**Summary of defect formation energy and maximum gap near the Fermi level across point defects in crystals that contain lead**

You'll find 9 point defects in crystals that contain lead listed below together with their defect formation energy and maximum gap near the Fermi level, each calculated with r2SCAN using GPAW.

```
crystal,crystal structure,defect,defect formation energy (eV),max. gap near the Fermi level (eV)
Pb4TeSe2S,C2/m,"Te-on-S antisite, cell of 32 atoms",0.397,0.724
Pb3TeSe2,P2/m,"Se vacancy (site 3 of 3), cell of 23 atoms",2.500,0.501
Pb6SeS5,P2/m,"Se-on-S antisite (site 3 of 3), cell of 24 atoms",0.032,0.589
PbF2,Pnma,"F vacancy (4-fold site), cell of 23 atoms",1.377,2.839
Sn2Pb3Te4Se,R3m,"Se-on-Sn antisite (site 2 of 2), cell of 30 atoms",1.408,0.322
PbSb2O6,P-31m,"Sb vacancy, cell of 26 atoms",12.632,1.628
CdPb4Te4S,R3m,"Cd-on-Pb antisite (site 1 of 4), cell of 30 atoms",0.275,0.781
MgPb3Se4,R-3m,"Pb interstitial, cell of 33 atoms",3.134,0.262
HgPbS2,R3m,"Hg-on-Pb antisite, cell of 28 atoms",0.902,1.187
```

The maximum gap near the Fermi level ranges from 0.262 eV for the Pb interstitial in MgPb3Se4 up to 2.839 eV for the F vacancy in PbF2. As far as this table goes, knowing the maximum gap near the Fermi level of a crystal tells you little about its defect formation energy. The 5 crystals that contain selenium have a mean maximum gap near the Fermi level of 0.480 eV, compared with 1.609 eV for the rest.

All defects here are neutral, with energies given for exchange of atoms with the pure elements.